**Bulk modulus, Young's modulus and mean nearest-neighbour distance in crystals that contain hafnium**

Here we look at 10 crystals that contain hafnium. The table shows their bulk modulus, Young's modulus and mean nearest-neighbour distance. We calculated these values with r2SCAN+D3(BJ), using the unnamed code.

```
crystal      structure  bulk modulus (GPa)  Young's modulus (GPa)  mean nearest-neighbour distance (Å)
CaHfBr6           Pmma               25.41                     32                               2.8066
ZrHf2Te2S4        C2/m               29.52                     48                               2.6109
ZrHf2TeSeS4         Cm               31.23                     53                               2.5888
ZrHf2Se5S           Cm               34.57                     59                               2.6267
Hf3Se5S             Cm               34.66                     60                               2.6199
ZrHf2PtS8          P-1               37.15                     60                               2.4728
ZrHf2Se2S4        C2/m               35.71                     61                               2.5676
HfMoS4           P-6m2               50.53                     68                               2.4771
BaSrHfTiO6        Pmm2              160.49                    249                               2.1141
HfGeO4            Cmmm              241.88                    318                               1.9271
```

The bulk modulus and the Young's modulus tend to move together. Where the bulk modulus is higher, the Young's modulus is usually higher too. A few crystals may not follow this. Here is one exception. The bulk modulus of ZrHf2PtS8 is 37.15 GPa, and that of ZrHf2Se2S4 is 35.71 GPa. So ZrHf2PtS8 has the higher bulk modulus. But the Young's modulus of ZrHf2PtS8 is lower: 60 GPa, compared with 61 GPa for ZrHf2Se2S4.